**Computed densities of states near the Fermi level of crystals of space group P-3m1**

PBE calculations in Quantum ESPRESSO 7.5 gave the densities of states near the Fermi level listed here for 18 crystals of space group P-3m1. The crystal structures had been relaxed with PBEsol beforehand. Unlike the other columns, the mean atomic mass followed directly from the formula.

\begin{tabular}{lrr}
\hline
crystal & mean atomic mass (u) & DOS within 0.2 eV of the Fermi level (states/eV per atom) \\
\hline
PtRu2 & 132.41 & 1.10 \\
Mg2CdBi2 & 115.80 & 0.28 \\
In3Pd2 & 111.46 & 0.28 \\
Hf5MoC4 & 103.64 & 0.38 \\
Hf2TaC3 & 95.66 & 0.23 \\
Cu5Pt & 85.47 & 0.33 \\
ZrHf2C3 & 80.71 & 0.14 \\
Si3Pb & 72.86 & 0.16 \\
TiAl2Pd3 & 70.18 & 0.38 \\
CoIr2Si6 & 67.99 & 0.32 \\
Zr2HfN3 & 67.16 & 0.30 \\
Hf2NbO6 & 60.65 & 0.68 \\
Zr4Al2CN & 55.61 & 0.37 \\
Co2IrSi6 & 53.18 & 0.32 \\
Co2PdSi6 & 43.64 & 0.25 \\
LiAuB2C2 & 41.59 & 0.27 \\
Ti2NbN3 & 38.44 & 0.44 \\
CoNi2Si6 & 38.31 & 0.17 \\
\hline
\end{tabular}

At the top of the range in density of states near the Fermi level stood PtRu2 with 1.10 states/eV per atom, and at the bottom ZrHf2C3 with 0.14 states/eV per atom. Sorting by density of states near the Fermi level gave no clear order in mean atomic mass.